Calculated distance to the site's neighbours, change in volume per atom and substitution energy for iodine-doped crystals

For 12 iodine-doped crystals, the distance to the site's neighbours, change in volume per atom and substitution energy were calculated with SevenNet-0+D3(BJ), using SevenNet 0.13.0. The results are given in the following table.

| crystal | crystal structure | defect | mean distance to neighbours (Å) | change in volume (%) | substitution energy (eV) |
|---|---|---|---|---|---|
| W2Se3S | P-6m2 | I-doped, cell of 36 atoms | 2.7575 | 1.4 | 0.751 |
| GaInTeSe | P3m1 | I-doped, cell of 32 atoms | 2.7952 | 0.0 | −0.567 |
| GaInSe2 | R3m | I-doped, +2% biaxial strain in the (0001) plane, cell of 28 atoms | 2.8289 | 1.0 | −0.124 |
| HfSe2 | CdI2 type | I-doped, cell of 27 atoms | 2.9151 | 2.2 | 0.065 |
| ZrHf3Te3Se5 | Pm | I-doped, cell of 24 atoms | 2.9548 | 2.2 | −0.004 |
| InSe | P6_3/mmc | I-doped, cell of 32 atoms | 2.9611 | 1.2 | −0.148 |
| Sn2SeS3 | Pmc2_1 | I-doped, cell of 24 atoms | 2.9987 | 3.9 | −0.397 |
| Sb4Te3Se3 | P-1 | I-doped, cell of 30 atoms | 3.1304 | 1.3 | −0.644 |
| MnBi2Te2Se2 | Cm | I-doped, cell of 28 atoms | 3.1346 | 1.8 | −0.232 |
| Bi3Sb3Te5Se4 | Cm | I-doped, cell of 30 atoms | 3.2900 | 2.0 | −0.238 |
| BaCd2TeC | P3m1 | I-doped, cell of 30 atoms | 3.3756 | 0.6 | −0.534 |
| RbBr | rock salt | I-doped, cell of 32 atoms | 3.5467 | 0.9 | 0.505 |

- The highest substitution energy in the table is that of I-doped W2Se3S, at 0.751 eV, and the lowest is that of I-doped Sb4Te3Se3, at −0.644 eV.
- In this table the substitution energy and the distance to the site's neighbours show no clear relation.
- A mean substitution energy of −0.370 eV is found for the 6 crystals that contain tellurium, and one of 0.109 eV for the others.

Each defect is neutral. Atoms added or removed are exchanged with the pure elements, and the energies refer to this.